The mean nearest-neighbour distance and surface energy of films with (001) faces

The table lists the mean nearest-neighbour distance and surface energy of 17 films with (001) faces, calculated with SevenNet-l3i5 in SevenNet 0.13.0.

| crystal | crystal structure | film | mean nearest-neighbour distance (Å) | surface energy (J/m²) |
|---|---|---|---|---|
| V4GaS8(001) | F-43m | 4.9 Å | 2.28 | 0.3 |
| PdF2(001) | rutile | 3.5 Å | 1.97 | 0.4 |
| Ba2HfO4(001) | I4/mmm | 6.8 Å | 2.32 | 0.5 |
| ScAs(001) | rock salt | 10.8 Å | 2.70 | 0.6 |
| SrZrO3(001) | Pnma | 11.5 Å | 2.14 | 1.0 |
| AlPd(001) | P2_13 | 4.9 Å | 2.53 | 1.3 |
| W2MoSi6(001) | C222 | 13.2 Å | 2.53 | 1.4 |
| NbC(001) | rock salt | 13.3 Å | 2.18 | 1.6 |
| Ti2N(001) | I4_1/amd | 6.6 Å | 2.06 | 1.6 |
| NiSi(001) | Pnma | 8.4 Å | 2.28 | 1.6 |
| WSi2(001) | I4/mmm | 7.9 Å | 2.66 | 1.9 |
| SnO2(001) | P4_2/mnm | 4.8 Å | 2.00 | 1.9 |
| RuO2(001) | rutile | 20.1 Å | 1.95 | 2.0 |
| Mg4ZnO5(001) | Immm | 22.6 Å | 2.10 | 2.0 |
| HfSi(001) | Pnma | 10.4 Å | 2.56 | 2.1 |
| Fe2Ni(001) | I4/mmm | 16.7 Å | 2.44 | 2.3 |
| Ni(001) | fcc | 6.9 Å | 2.47 | 2.3 |

Knowing the mean nearest-neighbour distance of one of these crystals gives little indication of its surface energy. Although their mean nearest-neighbour distance is almost equal (1.97 Å for PdF2(001), 1.95 Å for RuO2(001)), the two crystals differ markedly in surface energy, with 0.4 J/m² and 2.0 J/m².